## Band gap, ionisation energy and electron affinity of films that contain aluminium, calculated values

Using PBE+D3(BJ) in VASP, we calculated the band gap, ionisation energy and electron affinity of 8 films that contain aluminium, which the table below summarizes. The calculations start from structures previously relaxed with PBE.

| crystal | crystal structure | film | band gap (eV) | ionisation energy (eV) | electron affinity (eV) |
|---|---|---|---|---|---|
| AlGa2SbAs2(100) | I-4m2 | 8.4 Å | 0.79 | 4.8 | 4.0 |
| AlInO3(001) | C2/m | 11.7 Å | 0.89 | 6.3 | 5.4 |
| AlGa2Sb2As(010) | Imm2 | 4.3 Å | 1.06 | 4.9 | 3.9 |
| GaAlAs2(11-20) | R3m | 8.1 Å | 1.12 | 5.2 | 4.1 |
| AlGa2P3(010) | Imm2 | 17.5 Å | 1.13 | 5.5 | 4.3 |
| AlAgSeS(010) | Cc | 4.2 Å | 2.72 | 6.2 | 3.5 |
| Al2O3(11-20) | R-3c | 9.6 Å | 3.22 | 6.9 | 3.7 |
| LaAlO3(100) | I4/mcm | 8.1 Å | 3.67 | 6.1 | 2.4 |

Values of the band gap lie between 0.79 eV, for AlGa2SbAs2(100), and 3.67 eV, for LaAlO3(100). Where the electron affinity is larger, the band gap is usually smaller.

The trend does not hold for AlGa2P3(010) and AlGa2SbAs2(100). Although the electron affinity of AlGa2P3(010) is larger (4.3 eV compared with 4.0 eV), its band gap is larger, at 1.13 eV against 0.79 eV. Averaged over the 4 crystals that contain gallium, the band gap is 1.02 eV, against 2.62 eV for the other crystals.